The table holds calculated band gap and formation energy for 6 crystals that contain yttrium. The method was PBEsol, and the program was Quantum ESPRESSO.

| crystal | structure | band gap (eV) | formation energy (eV/atom) |
|---|---|---|---|
| LaYSi2O7 | C2/c | 4.64 | -3.273 |
| YAl4Ga3N8 | Pm | 2.30 | -1.083 |
| YAlAsN | P3m1 | 1.61 | -1.141 |
| Y6AlGaN8 | P3m1 | 1.10 | -1.457 |
| YNbN2 | P-6m2 | 0.00 | -1.510 |
| Y2Sc3N5 | R-3m | 0.00 | -1.964 |

Compare the formation energy with the band gap. No clear pattern appears.